# Tungsten-doped crystals: calculated density of states near the Fermi level, substitution energy, distance to the site's neighbours and change in volume per atom

For 9 tungsten-doped crystals, the density of states near the Fermi level, substitution energy, distance to the site's neighbours and change in volume per atom given in the table were obtained from PBEsol calculations performed with the unnamed plane-wave code.

| crystal | crystal structure | defect | DOS within 0.4 eV of the Fermi level (states/eV per atom) | substitution energy (eV) | mean distance to neighbours (Å) | change in volume (%) |
|---|---|---|---|---|---|---|
| ZrNb3C4 | R-3m | W-doped, cell of 32 atoms | 0.35 | 2.1 | 2.22 | -1.45 |
| Ta2NbN3 | P3 | W-doped, cell of 36 atoms | 0.16 | 1.8 | 2.00 | -0.26 |
| HfNbCN | R3m | W-doped, cell of 28 atoms | 0.32 | 1.7 | 2.21 | -0.53 |
| TaNb2C3 | P2/m | W-doped, cell of 24 atoms | 0.35 | 1.6 | 2.20 | -0.62 |
| Nb3Pt | Pm-3n | W-doped, cell of 32 atoms | 1.09 | 0.6 | 2.96 | -0.39 |
| TaCo3 | Cu3Au type | W-doped, cell of 32 atoms | 1.03 | 0.6 | 2.51 | -0.43 |
| Co | fcc | W-doped, cell of 27 atoms | 1.20 | 0.5 | 2.49 | 1.29 |
| AgMo | P2_1/m | W-doped, cell of 32 atoms | 0.56 | 0.2 | 2.84 | 0.04 |
| Co3Mo | P6_3/mmc | W-doped, cell of 24 atoms | 0.89 | -0.1 | 2.52 | 0.11 |

Of all entries, W-doped ZrNb3C4 shows the highest substitution energy, 2.1 eV, and W-doped Co3Mo the lowest, -0.1 eV. The substitution energy tends to decrease as the change in volume per atom increases, so that crystals whose change in volume per atom is larger mostly show a lower substitution energy. For W-doped Ta2NbN3 and W-doped TaNb2C3 the tendency does not hold. With -0.26 %, the change in volume per atom of W-doped Ta2NbN3 is larger than the -0.62 % of W-doped TaNb2C3, yet its substitution energy, 1.8 eV, is higher than 1.6 eV. Averaged over the 5 crystals that contain niobium, the substitution energy is 1.6 eV, compared with 0.3 eV for the others.

The defects considered here are neutral, with energies given for atoms exchanged with the pure elements.